Collected here are the change in volume per atom and distance to the site's neighbours of 9 boron-doped crystals that contain nitrogen, as obtained from r2SCAN calculations in VASP.

```
crystal  crystal structure                     defect  change in volume (%)  mean distance to neighbours (Å)
Si3N4                I-43d  B-doped, cell of 28 atoms                 −2.44                            1.611
MgSiN2              Pna2_1  B-doped, cell of 32 atoms                 −1.91                            1.612
Sn3N4               P6_3/m  B-doped, cell of 28 atoms                 −9.62                            1.631
SiGe5N8               R-3m  B-doped, cell of 28 atoms                 −3.29                            1.733
W4MoN5               P-6m2  B-doped, cell of 40 atoms                  0.53                            2.197
TaNbCN                P3m1  B-doped, cell of 36 atoms                  0.63                            2.261
HfNbCN                 R3m  B-doped, cell of 28 atoms                  1.05                            2.269
ZrHfN2              P4/mmm  B-doped, cell of 32 atoms                  1.24                            2.280
Hf4C3N               Pm-3m  B-doped, cell of 32 atoms                  0.68                            2.328
```

Of all the entries, B-doped ZrHfN2 reaches the largest change in volume per atom and B-doped Sn3N4 the smallest change in volume per atom, at 1.24 % and −9.62 % respectively. A tendency can be seen for the distance to the site's neighbours to be larger in crystals whose change in volume per atom is larger. Compared with B-doped Sn3N4, B-doped Si3N4 has the larger change in volume per atom (−2.44 % against −9.62 %). Even so, its distance to the site's neighbours is smaller: 1.611 Å against 1.631 Å. Another counterexample is provided by B-doped MgSiN2 and B-doped SiGe5N8. With −1.91 %, B-doped MgSiN2 has a larger change in volume per atom than B-doped SiGe5N8, which has −3.29 %, but the distance to the site's neighbours of B-doped MgSiN2, 1.612 Å, is smaller than that of B-doped SiGe5N8, 1.733 Å. Taken on their own, the 3 crystals that contain hafnium give a mean change in volume per atom of 0.99 %, against −2.68 % for the rest.